Calculations with r2SCAN in VASP 6.6.1 give the surface energy and mean nearest-neighbour distance for the 10 films that contain platinum in the table below.

| crystal | crystal structure | film | surface energy (J/m²) | mean nearest-neighbour distance (Å) |
|---|---|---|---|---|
| Cs2PtF6(110) | Fm-3m | 9.5 Å | 0.17 | 2.2077 |
| BaPtSi3(100) | I4mm | 6.6 Å | 0.89 | 2.6237 |
| PtO(101) | P4_2/mmc | 8.0 Å | 1.13 | 2.0103 |
| LiLu2Pt(110) | Heusler | 9.6 Å | 1.15 | 2.9045 |
| LiSc2Pt(110) | Heusler | 9.2 Å | 1.37 | 2.7545 |
| PdPtSi2(010) | Pmn2_1 | 5.5 Å | 1.64 | 2.3959 |
| Ni2PtSi4(11-20) | R-3m | 5.5 Å | 1.67 | 2.2812 |
| Cu2Pt(100) | P2_1/m | 8.9 Å | 1.89 | 2.4808 |
| Al6NiPt2Ru3(010) | Cmmm | 6.4 Å | 1.89 | 2.5378 |
| PtO2(001) | Pnnm | 4.7 Å | 2.68 | 1.9447 |

Of all the crystals in the table, LiLu2Pt(110) has the largest mean nearest-neighbour distance, 2.9045 Å, and PtO2(001) the smallest, 1.9447 Å. For these crystals, the surface energy does not rise or fall in any regular way with the mean nearest-neighbour distance.